## Crystals that contain platinum: bulk modulus and transverse speed of sound

The bulk modulus and transverse speed of sound of 17 crystals that contain platinum are given in the table. All of them were obtained from calculations with PET-OMAD-S in UPET.

| crystal | structure | bulk modulus (GPa) | transverse speed of sound (km/s) |
|---|---|---|---|
| AgPtBi2 | P-3m1 | 79 | 1.379 |
| PtBiSe | P2_13 | 100 | 1.709 |
| AlInPt | half-Heusler | 113 | 1.701 |
| Sc3Au2Pt | P-3m1 | 120 | 1.965 |
| Pt5Te4 | P2_1/c | 127 | 1.653 |
| Sc3NiPt2 | P-3m1 | 128 | 2.133 |
| PdPt3As8 | R-3 | 136 | 2.681 |
| PdPt3SiGe3 | I4mm | 162 | 1.923 |
| Nb6AlPt | Pm-3 | 163 | 2.580 |
| VPt2Si3 | Pmc2_1 | 185 | 2.991 |
| Nb6AuPt | Pm-3 | 188 | 2.413 |
| Cu5Pt3 | R-3m | 190 | 2.202 |
| AlAgPtRu | F-43m | 199 | 2.091 |
| NbPt | R-3m | 209 | 2.117 |
| GaPt6As | P4/mmm | 218 | 1.676 |
| Au3Pt5 | I4/mmm | 231 | 1.375 |
| PtIrSi | half-Heusler | 243 | 2.369 |

There is no clear pattern linking the bulk modulus to the transverse speed of sound in these data. The transverse speed of sound is highest for VPt2Si3 (2.991 km/s) and lowest for Au3Pt5 (1.375 km/s).